**Maximum atomic spin moment, change in volume per atom, maximum gap near the Fermi level and distance to the site's neighbours of tellurium-doped crystals**

The maximum atomic spin moment, change in volume per atom, maximum gap near the Fermi level and distance to the site's neighbours given here for 8 tellurium-doped crystals were calculated, with PBE as the method and the unnamed code as the code.

| crystal | crystal structure | defect | max. spin moment of an atom (μB) | change in volume (%) | max. gap near the Fermi level (eV) | mean distance to neighbours (Å) |
|---|---|---|---|---|---|---|
| BaIF | P4/nmm | Te-doped, cell of 24 atoms | 0.619 | 0.09 | 3.06 | 4.0470 |
| SrHBr | P4/nmm | Te-doped, cell of 48 atoms | 0.434 | 1.17 | 2.86 | 3.3008 |
| NaLiBrCl | R3m | Te-doped, −1.5% biaxial strain in the (0001) plane, cell of 28 atoms | 0.403 | 2.16 | 3.05 | 2.9783 |
| Cs2PtCl6 | Fm-3m | Te-doped, cell of 36 atoms | 0.385 | 0.85 | 0.52 | 2.6350 |
| Cs2SnI3Br3 | Fmm2 | Te-doped, cell of 36 atoms | 0.369 | 0.44 | 0.23 | 2.8251 |
| AuBr | Fddd | Te-doped, +2% biaxial strain in the (110) plane, cell of 32 atoms | 0.279 | 0.39 | 1.38 | 2.5348 |
| BaSrCa2N2Cl2 | R3m | Te-doped, cell of 32 atoms | 0.169 | 2.37 | 1.85 | 3.1308 |
| CsCu2I3 | Cmcm | Te-doped, cell of 24 atoms | 0.158 | -0.08 | 1.88 | 2.4652 |

The maximum atomic spin moment and the distance to the site's neighbours broadly follow each other in this table: where one is larger, the other is mostly larger. Against the tendency, the distance to the site's neighbours of Te-doped Cs2PtCl6 is smaller than that of Te-doped BaSrCa2N2Cl2 (2.6350 Å against 3.1308 Å), even though Te-doped Cs2PtCl6 has the larger maximum atomic spin moment (0.385 μB against 0.169 μB). At the top of the range in maximum atomic spin moment sits Te-doped BaIF with 0.619 μB, and at the bottom Te-doped CsCu2I3 with 0.158 μB.